Minimum direct gap and mean nearest-neighbour distance for a set of crystals of space group Cmmm that contain oxygen

For 12 crystals of space group Cmmm that contain oxygen, the table gives minimum direct gap and mean nearest-neighbour distance. The values come from r2SCAN calculations that I run in VASP. The mean atomic mass is taken from the formula, not from the calculations.

```
crystal     mean atomic mass (u)  minimum direct gap (eV)  mean nearest-neighbour distance (Å)
Y3NbO7                     42.87                    3.250                               2.0912
Pb2OF2                     93.68                    2.123                               2.4756
HfTi2Pb3O9                 69.32                    2.514                               2.0987
TiC3O8                     17.66                    1.575                               1.5458
MgZnO2                     30.42                    2.602                               1.9464
Ba3ZrTi2O9                 49.53                    2.600                               2.1588
La2YAl3O9                  39.44                    4.039                               2.0216
VInO4                      38.29                    0.910                               1.9068
Zn2PbO4                    57.42                    0.422                               1.9772
ZrSnO4                     45.66                    2.810                               2.0772
HfSn2Pb3O9                 78.77                    3.187                               2.1888
TaAsO4                     53.31                    1.300                               2.0056
```

As a rule, though not a strict one, a crystal with a higher mean atomic mass also has a larger mean nearest-neighbour distance. Zn2PbO4 and Y3NbO7 go against this: Zn2PbO4 has the higher mean atomic mass (57.42 u against 42.87 u), yet its mean nearest-neighbour distance is smaller, 1.9772 Å against 2.0912 Å.

I find the same kind of exception when I compare TaAsO4 with ZrSnO4. With 53.31 u against 45.66 u, TaAsO4 has the higher mean atomic mass, and still its mean nearest-neighbour distance is smaller: 2.0056 Å, where ZrSnO4 gives 2.0772 Å. Of all the crystals here, Pb2OF2 comes out with the largest mean nearest-neighbour distance (2.4756 Å), while TiC3O8 has the smallest (1.5458 Å).